Lattice parameter a, bulk modulus and Poisson's ratio of crystals of the CsCl type

The table below holds lattice parameter a, bulk modulus and Poisson's ratio for 11 crystals of the CsCl type. All values were calculated with PET-OMat-S using UPET 0.3.1.

```
crystal  a (Å)  bulk modulus (GPa)  Poisson's ratio
InTe      3.87                34.7             0.45
TaNb      3.32               177.1             0.45
CdAu      3.39                87.0             0.44
YAu       3.60                81.6             0.35
RuGe      3.04               200.6             0.35
LuRu      3.33               123.3             0.34
AlFe      2.88               166.2             0.30
MgSc      3.60                46.9             0.29
LiZn      3.09                35.1             0.28
YMg       3.80                39.8             0.27
CeMg      3.83                28.3             0.23
```

The largest lattice parameter a belongs to InTe (3.87 Å) and the smallest to AlFe (2.88 Å). In most rows a larger lattice parameter a goes with a lower bulk modulus. Exception: CdAu has the larger lattice parameter a (3.39 Å vs 3.09 Å for LiZn), but its bulk modulus is higher (87.0 GPa vs 35.1 GPa).